The table below lists effective electron mass and band gap for 13 crystals that contain tellurium, all calculated with SCAN in VASP.

```
crystal	structure	electron mass (mₑ)	band gap (eV)
GaInHgTe4	I-4	0.083	0.67
Al2CuAgTe4	I-42m	0.121	0.90
Mg2BeCd2HgTe6	Pm	0.131	1.36
In6TeO12	R-3	0.202	1.79
ZnPbTe2	P-4m2	0.232	0.30
SrTe	rock salt	0.359	2.13
BaNa2SiTe4	I-42m	0.384	1.39
K3SbTe4	I-43m	0.425	0.55
Mg2PbTe2Se	Imm2	0.567	1.51
KPTeH2O3	Cm	0.661	3.45
Na2TeO3	P-3	1.080	3.55
K2TeO3	P-3	1.138	3.81
K3NaTe2O6	P-3	1.174	3.85
```

If you compare crystals two at a time, the one with the larger band gap mostly also has the larger effective electron mass. Look at In6TeO12 and K3SbTe4 to see that the rule is not strict: In6TeO12 has a larger band gap (1.79 eV against 0.55 eV), but a smaller effective electron mass (0.202 mₑ against 0.425 mₑ). ZnPbTe2 and Al2CuAgTe4 form one more exception. Although Al2CuAgTe4 has the larger band gap (0.90 eV, compared with 0.30 eV for ZnPbTe2), the effective electron mass of Al2CuAgTe4 is smaller, at 0.121 mₑ against 0.232 mₑ. Taking the 5 crystals that contain oxygen on their own gives a mean effective electron mass of 0.851 mₑ, against 0.288 mₑ for the others. For the effective electron mass, the extremes are K3NaTe2O6 (1.174 mₑ) and GaInHgTe4 (0.083 mₑ).